We calculated the minimum direct gap and ionisation energy of 17 sheets that contain sulfur with LDA, using GPAW. The results are shown in the table below. The atomic positions and cell shapes come from an earlier relaxation with PBE+D3(BJ).

```
crystal,form,minimum direct gap (eV),ionisation energy (eV)
Bi2S3,"parallel, S over S",0.94,6.43
HfS2,"parallel, S over S",1.74,6.49
Sb2TeSeS,3 layers,0.46,5.31
Hf3Se2S4,2 layers,0.67,6.02
SnP2S6,2 layers,1.15,6.37
HfSn2S6,single layer,1.30,6.71
ZrS2,3 layers,1.39,6.52
Hf3TiS8,single layer,0.56,6.35
In3Se2S,single layer,1.66,6.12
Zr3HfS8,2 layers,0.89,6.53
MoS2,single layer,1.78,6.22
PtS2,"turned 180°, S over S",1.41,6.27
SnS2,"turned 180°, S over S",1.61,6.79
HfSnS4,single layer,0.84,6.68
ZrHf3S8,2 layers,0.86,6.50
Hf2TiS6,2 layers,0.41,6.28
P2S3,single layer,2.13,5.81
```

Among these crystals, the ionisation energy is highest for SnS2, where it reaches 6.79 eV. It is lowest for Sb2TeSeS, at 5.31 eV. It is natural to ask whether the minimum direct gap and the ionisation energy are linked. For the crystals in this table, there is no clear sign that they are. Taking the mean ionisation energy over the 3 crystals that contain selenium gives 5.82 eV. For the remaining crystals, the mean is 6.42 eV.